Computed volume per atom and density of states near the Fermi level, crystals of two elements

This table holds the volume per atom and density of states near the Fermi level of 7 crystals of two elements, calculated with PBEsol in Quantum ESPRESSO.

| crystal | structure | volume per atom (Å³) | DOS within 0.2 eV of the Fermi level (states/eV per atom) |
|---|---|---|---|
| Mg4N | Pm-3m | 16.9 | 0.37 |
| Pb9C | I-4 | 30.1 | 0.57 |
| W7Mo | P-4m2 | 15.9 | 0.40 |
| TiAl2 | Cmmm | 15.5 | 0.43 |
| MoAs | Pnma | 15.9 | 0.57 |
| TcN | Pm-3m | 10.6 | 0.64 |
| Zr2Al | I4/mcm | 20.4 | 1.09 |

Zr2Al has the highest density of states near the Fermi level in the table, 1.09 states/eV per atom, and Mg4N has the lowest density of states near the Fermi level, 0.37 states/eV per atom. There is no clear tendency linking volume per atom and density of states near the Fermi level among these entries.